### The effective electron mass, band gap and maximum zone-centre phonon frequency without LO shift of crystals of four elements

Here we have 8 crystals of four elements. For each one the table gives the effective electron mass, band gap and maximum zone-centre phonon frequency without LO shift. These are calculated values, from PBEsol runs in VASP 6.6.1.

| crystal | structure | electron mass (mₑ) | band gap (eV) | max. phonon at Γ, no LO shift (cm⁻¹) |
|---|---|---|---|---|
| MgZrAlIr | F-43m | 1.21 | 1.0 | 337.3 |
| LiAlCd2Se4 | I-42m | 0.15 | 1.6 | 352.4 |
| Al2Ag2SeS3 | C2 | 0.19 | 1.6 | 430.8 |
| BaSrBrN | R3m | 0.57 | 1.5 | 364.5 |
| SnBN2Cl | I-4m2 | 0.24 | 0.9 | 1628.4 |
| TiZnGaIr | F-43m | 1.64 | 0.3 | 255.5 |
| Mg4ZnSnO6 | P-3m1 | 0.73 | 0.6 | 631.5 |
| ZnAl4CdO8 | F-43m | 0.32 | 3.2 | 815.2 |

Which crystal has the largest effective electron mass? It is TiZnGaIr, at 1.64 mₑ. The smallest belongs to LiAlCd2Se4, at 0.15 mₑ. Now compare band gap and effective electron mass. Crystals with a larger band gap mostly have a smaller effective electron mass. This is a tendency, not a strict rule. The trend does not hold for every pair. Compare BaSrBrN with SnBN2Cl. The band gap of BaSrBrN is 1.5 eV, that of SnBN2Cl is 0.9 eV. But the effective electron mass of BaSrBrN is larger, at 0.57 mₑ against 0.24 mₑ.